The mean nearest-neighbour distance and band gap of single layers, as calculated

Here are 9 single layers with their mean nearest-neighbour distance and band gap, calculated with rSCAN using GPAW.

| crystal | mean nearest-neighbour distance (Å) | band gap (eV) |
|---|---|---|
| CoCuTeSe | 2.431 | 0.0 |
| NbTe2 | 2.804 | 0.0 |
| SnO | 2.215 | 3.4 |
| YCl | 2.763 | 0.0 |
| TiSeS | 2.461 | 0.0 |
| ReTeSe | 2.574 | 0.0 |
| AlN | 1.794 | 3.4 |
| TiTe2 | 2.771 | 0.0 |
| GePbTeC | 2.265 | 0.0 |

Where the band gap is larger, the mean nearest-neighbour distance tends to be smaller.